Listed below are 15 point defects in crystals that contain gallium. Their distance to the site's neighbours and substitution energy were calculated in UPET 0.3.1 with PET-OMAD-S.

```
crystal,crystal structure,defect,mean distance to neighbours (Å),substitution energy (eV)
Al3Ga2InN6,Cm,"Pb-doped, cell of 24 atoms",2.1526,4.1
Ba7Ga4As9,Pmmn,"Ge-doped, cell of 40 atoms",2.4595,1.4
GaCuSe2,I-42d,"Si-doped, cell of 32 atoms",2.3483,1.2
Ba3Al3Ga2,P6_3/mmc,"Cu-doped, cell of 32 atoms",2.4848,1.0
AlGa2P3,P3m1,"Sn-doped, cell of 24 atoms",2.5013,0.9
AlGa2Sb2As,P3m1,"Cd-doped, cell of 24 atoms",2.6941,0.8
AlGa2As3,C222,"Sb-doped, cell of 24 atoms",2.5932,0.7
GaSb,wurtzite,"Cd-doped, cell of 36 atoms",2.7428,0.6
AlGaBiAs,R3m,"Cd-doped, cell of 28 atoms",2.7357,0.6
GaCu6Sn,P-6m2,"Hg-doped, cell of 48 atoms",2.7254,0.5
Ga2InBi2Sb,P3m1,"Pb-doped, cell of 24 atoms",2.9966,0.3
AlGa3In2N6,Cm,"Sn-doped, cell of 36 atoms",2.0708,0.1
GaIn3N4,P3m1,"Mg-doped, cell of 32 atoms",2.1301,0.0
Al5GaAs6,Pmm2,"S-doped, cell of 24 atoms",2.4627,-0.5
Ga3SbAs2,P3m1,"S-doped, cell of 24 atoms",2.4758,-0.8
```

Between substitution energy and distance to the site's neighbours there is no clear trend in these data. 3 crystals contain nitrogen. Their mean distance to the site's neighbours is 2.1178 Å, that of the others 2.6017 Å. Pb-doped Ga2InBi2Sb tops the table in distance to the site's neighbours with 2.9966 Å, and Sn-doped AlGa3In2N6 comes last with 2.0708 Å. All defects are neutral. Energies assume exchange of atoms with the pure elements.